## Computed density, Poisson's ratio and Grüneisen parameter for a set of crystals of space group R3

Calculations with PET-OMAD-S in UPET provide the density, Poisson's ratio and Grüneisen parameter of 6 crystals of space group R3, which are set out in the table below.

| crystal | density (g/cm³) | Poisson's ratio | Grüneisen parameter at 300 K |
|---|---|---|---|
| Mg2TiSiO6 | 3.9 | 0.2698 | 1.3 |
| Sr3Ga3Si2GeH3 | 4.6 | 0.2106 | 1.5 |
| Ca3Ga3Ge2SnH3 | 4.6 | 0.2492 | 1.4 |
| Mg2TiSnO6 | 4.8 | 0.2849 | 1.2 |
| MgZnGe2O6 | 5.6 | 0.3049 | 1.2 |
| TiCd2SnO6 | 6.5 | 0.3674 | 1.5 |

There is a general tendency for the Poisson's ratio to increase along with the density: a higher density usually goes together with a higher Poisson's ratio. Sr3Ga3Si2GeH3 runs against this tendency: its density of 4.6 g/cm³ is higher than that of Mg2TiSiO6 (3.9 g/cm³), yet its Poisson's ratio, 0.2106, is lower than the 0.2698 found for Mg2TiSiO6. Within this set, TiCd2SnO6 has the highest density, at 6.5 g/cm³, whereas Mg2TiSiO6 has the lowest density, at 3.9 g/cm³.